Calculated defect formation energy, maximum shift of a host atom and outward shift of the neighbours of tin vacancies

Calculations with PET-OMat-S in UPET 0.3.1 gave the defect formation energy, maximum shift of a host atom and outward shift of the neighbours of 10 tin vacancies. The table shows the results.

| crystal | crystal structure | defect | defect formation energy (eV) | max. shift of a host atom (Å) | mean outward shift of neighbours (Å) |
|---|---|---|---|---|---|
| SnGeSiC | R3m | Sn vacancy, cell of 27 atoms | 3.6 | 0.428 | 0.36 |
| MgCdSn2O6 | R3 | Sn vacancy (site 2 of 2), cell of 39 atoms | 10.0 | 0.484 | 0.28 |
| SnC | R3m | Sn vacancy (site 2 of 4), cell of 31 atoms | 3.9 | 0.255 | 0.20 |
| Si2GeSnC2 | P3m1 | Sn vacancy, cell of 23 atoms | 3.5 | 0.220 | 0.12 |
| Ni3Sn | P6_3/mmc | Sn vacancy, cell of 23 atoms | 2.4 | 0.066 | -0.06 |
| TiSn3S8 | R-3m | Sn vacancy, cell of 23 atoms | 1.9 | 0.869 | -0.17 |
| Si7Sn | Amm2 | Sn vacancy, cell of 31 atoms | 2.4 | 0.642 | -0.36 |
| Si3Sn | Pmma | Sn vacancy, cell of 31 atoms | 1.0 | 0.519 | -0.38 |
| Si5GeSn2 | Cm | Sn vacancy (next to 1 Ge, 2 Si and 1 Sn), cell of 31 atoms | 1.9 | 1.204 | -0.52 |
| Si2Sn | P3m1 | Sn vacancy (site 2 of 4), cell of 35 atoms | 2.3 | 0.772 | -0.67 |

The outward shift of the neighbours tends to fall as the maximum shift of a host atom rises. When the maximum shift of a host atom is larger, the outward shift of the neighbours is mostly smaller. The Sn vacancy in SnGeSiC and the Sn vacancy in Ni3Sn go against this trend. The Sn vacancy in SnGeSiC has the larger maximum shift of a host atom of the two, 0.428 Å against 0.066 Å. Yet its outward shift of the neighbours is larger: 0.36 Å against -0.06 Å.

All defects are neutral, and their energies refer to exchange of atoms with the pure elements.